The table below gives the density and volume per atom of 6 crystals of space group P4mm, calculated with SevenNet-l3i5 in SevenNet 0.13.0. Unlike the other columns, the mean atomic mass is taken from the formula, not calculated.

| crystal | density (g/cm³) | mean atomic mass (u) | volume per atom (Å³) |
|---|---|---|---|
| MnCoNi3Pt3 | 13.6 | 109.4 | 13.3 |
| Ga4NiCu4Ir | 9.8 | 78.4 | 13.3 |
| Mn2FeNi | 8.6 | 56.1 | 10.9 |
| Sr2Cu2SeOF2 | 5.5 | 54.4 | 16.4 |
| TaNb2SbO10 | 4.0 | 46.3 | 19.3 |
| SrCaNb2O6 | 5.0 | 41.0 | 13.6 |

Crystals with a larger volume per atom tend to have a lower density. One exception is MnCoNi3Pt3. Its volume per atom of 13.3 Å³ is larger than the 10.9 Å³ of Mn2FeNi, but its density, 13.6 g/cm³, is higher than that of Mn2FeNi, 8.6 g/cm³.

The higher density of MnCoNi3Pt3 comes from its heavier atoms: 109.4 u on average, against 56.1 u for Mn2FeNi. This outweighs the larger volume per atom of MnCoNi3Pt3, because density is mean atomic mass over volume per atom. The volume per atom is largest for TaNb2SbO10 and smallest for Mn2FeNi, with values of 19.3 Å³ and 10.9 Å³. On average, the volume per atom is 16.4 Å³ for the 3 crystals that contain oxygen, and 12.5 Å³ for the rest.